### Crystals of the CdI2 type and their calculated Poisson's ratio and band gap

We used CP2K with optB88-vdW to calculate the Poisson's ratio and band gap of 10 crystals of the CdI2 type, and the table summarizes what came out.

| crystal | Poisson's ratio | band gap (eV) |
|---|---|---|
| RuSe2 | 0.3442 | 0.000 |
| HfTe2 | 0.2240 | 0.000 |
| LiAu2 | 0.3894 | 0.000 |
| TiSe2 | 0.2413 | 0.000 |
| SnSe2 | 0.2734 | 0.280 |
| ZrSe2 | 0.2298 | 0.353 |
| HfSe2 | 0.2326 | 0.593 |
| SnS2 | 0.2502 | 0.932 |
| SiS2 | 0.2249 | 1.387 |
| SiO2 | 0.2688 | 5.842 |

Sorting the crystals by band gap gives no clear ordering of the Poisson's ratio. Going down the group in the series TiSe2 0.000 eV, ZrSe2 0.353 eV, HfSe2 0.593 eV, the band gap rises at every step.